This table contains 6 elemental crystals. Their basal-plane product of resistivity and mean free path and basal-plane Drude plasma energy were computed with LDA in SIESTA. Before the present calculations, all structures had been relaxed using PBEsol.

| crystal | basal-plane product of resistivity and mean free path (×10⁻¹⁶ Ω m²) | basal-plane Drude plasma energy (eV) |
|---|---|---|
| Ru | 5.1 | 8.60 |
| Os | 6.3 | 8.17 |
| Zn | 11.0 | 7.70 |
| Li | 9.8 | 6.38 |
| Na | 13.9 | 6.18 |
| Zr | 14.6 | 4.01 |

Among the crystals listed, Zr has the largest basal-plane product of resistivity and mean free path, at 14.6 ×10⁻¹⁶ Ω m², and Ru the smallest, at 5.1 ×10⁻¹⁶ Ω m². A larger basal-plane product of resistivity and mean free path is in general accompanied by a lower basal-plane Drude plasma energy. One departure is seen for Zn, whose basal-plane product of resistivity and mean free path of 11.0 ×10⁻¹⁶ Ω m² is larger than the 9.8 ×10⁻¹⁶ Ω m² of Li, while its basal-plane Drude plasma energy of 7.70 eV is higher than the 6.38 eV of Li.